Calculations with rVV10 in the unnamed code gave the band gap, net spin moment per atom, energy above the bulk and mean nearest-neighbour distance of the 7 sheets that contain oxygen shown below.

| crystal | form | band gap (eV) | net moment per atom (μB) | energy above the bulk (J/m²) | mean nearest-neighbour distance (Å) |
|---|---|---|---|---|---|
| CrClO | single layer | 0.8 | 1.000 | 0.3 | 2.111 |
| NiIClO8 | 2 layers | 0.7 | 0.182 | 0.3 | 1.679 |
| CoMoTeO6 | 2 layers | 0.7 | 0.333 | 0.6 | 1.876 |
| Cr3InCl4O4 | 2 layers | 0.7 | 0.750 | 0.3 | 2.150 |
| MnCrAl2Cl4O4 | 2 layers | 0.2 | 0.583 | 0.3 | 2.049 |
| FeClO | single layer | 0.0 | 1.341 | 0.3 | 2.063 |
| VMoO5 | 2 layers | 0.0 | 0.140 | 0.7 | 1.733 |

Where the net spin moment per atom is larger, the mean nearest-neighbour distance is mostly larger too. FeClO and Cr3InCl4O4 depart from this. FeClO has the larger net spin moment per atom (1.341 μB against 0.750 μB), yet its mean nearest-neighbour distance is smaller (2.063 Å against 2.150 Å).